Energy above the bulk and layer spacing of sheets that contain bromine

For 17 sheets that contain bromine, energy above the bulk and layer spacing were calculated with PET-OMat-S+D3(BJ), using UPET.

| crystal | form | energy above the bulk (J/m²) | layer spacing (Å) |
|---|---|---|---|
| Hf2BrN2Cl | 2 layers | 0.3 | 9.4690 |
| Sb2IBrO2 | 2 layers | 0.3 | 8.6403 |
| Zr2BrN2Cl | 2 layers | 0.3 | 9.4582 |
| InBrO | 2 layers | 0.2 | 8.6838 |
| NbSeSBr2 | 2 layers | 0.3 | 6.5366 |
| NaLiNb2Br12 | 2 layers | 0.3 | 9.9290 |
| NbSe2Br2 | 2 layers | 0.3 | 6.5600 |
| Nb3Br8 | 3 layers | 0.3 | 6.5191 |
| Cd2AsBr | 2 layers | 0.3 | 7.1329 |
| NiBrCl | 2 layers | 0.3 | 5.8329 |
| ZrBrN | 2 layers | 0.3 | 9.7525 |
| MoTe4Br | 2 layers | 0.4 | 6.3821 |
| NiBr2 | 2 layers | 0.3 | 6.0317 |
| Zn2PBr | 4 layers | 0.3 | 6.7902 |
| Ti2BrN2Cl | 2 layers | 0.4 | 9.2057 |
| AuBr | 3 layers | 0.3 | 6.2061 |
| MgBr2 | 2 layers | 0.2 | 6.2549 |

The largest layer spacing belongs to NaLiNb2Br12 (9.9290 Å), the smallest to NiBrCl (5.8329 Å). No clear trend links the layer spacing to the energy above the bulk in these crystals. AuBr and MgBr2 match in layer spacing (6.2061 Å against 6.2549 Å) but not in energy above the bulk (0.3 J/m² against 0.2 J/m²). The 4 crystals that contain nitrogen have a mean layer spacing of 9.4713 Å, the others one of 7.0384 Å.